In this example, 7 crystals of space group Ima2 are compared. Their band gap, lattice parameter b and lattice parameter a were calculated with PBE+D3(BJ), using Quantum ESPRESSO. The column of mean atomic mass was not produced by the calculations. It is simply worked out from the formula.

```
crystal,band gap (eV),mean atomic mass (u),b (Å),a (Å)
BeIBr,4.447,71.9,5.853,5.7157
SiPI,0.211,62.0,5.021,5.8980
SiSeS,2.007,46.4,5.588,5.6680
SiPBr,0.966,46.3,4.913,5.7358
BeBrCl,5.778,41.5,5.411,5.3368
SiPCl,1.405,31.5,4.953,5.6164
Al2CO,0.000,20.5,6.263,6.3345
```

A larger band gap mostly goes with a smaller lattice parameter a in this table, but not in every case. The trend does not hold everywhere. Compared with SiPCl, BeIBr has a larger band gap (4.447 eV against 1.405 eV), but its lattice parameter a is larger (5.7157 Å against 5.6164 Å). For Al2CO, the lattice parameter a is largest in the table, at 6.3345 Å. For BeBrCl, it is smallest, at 5.3368 Å. The series SiPCl 5.6164 Å, SiPBr 5.7358 Å, SiPI 5.8980 Å shows what happens when one element is moved down its group of the periodic table: the lattice parameter a increases at every step.